We collect here the longitudinal speed of sound, bulk modulus, formation energy and Debye temperature of 11 crystals that contain phosphorus. PET-OMAD-S calculations in UPET 0.3.1 provide every value.

```
crystal       structure  longitudinal speed of sound (km/s)  bulk modulus (GPa)  formation energy (eV/atom)  elastic Debye temperature (K)
Cd4Ge4As3P5          Cm                               4.140                59.6                        0.04                            224
CdHgP4             F222                               3.839                49.5                       −0.04                            248
AlIn6As2P5         I4mm                               4.206                65.2                       −0.06                            266
Ga5Bi3P2           Imm2                               3.565                50.4                       −0.06                            217
ZnCd3P8            C222                               4.571                53.2                       −0.12                            306
GaInP2              R3m                               5.064                70.1                       −0.27                            322
Al4GaInAs2P4         C2                               5.910                74.3                       −0.44                            386
Al4As3P            Amm2                               5.960                70.9                       −0.46                            390
Al3AsPN            P3m1                               6.623                90.7                       −0.50                            435
Al2AsP            I-42d                               6.449                75.8                       −0.50                            424
Al2Ga2PN3            Pm                               7.290               143.2                       −0.71                            545
```

Al2Ga2PN3 has the lowest formation energy of the set and Cd4Ge4As3P5 the highest, with −0.71 eV/atom and 0.04 eV/atom. The Debye temperature and the formation energy mostly move in opposite directions in this table. CdHgP4 and Ga5Bi3P2 run against this trend: CdHgP4 has the higher Debye temperature (248 K against 217 K), yet its formation energy is higher, −0.04 eV/atom against −0.06 eV/atom.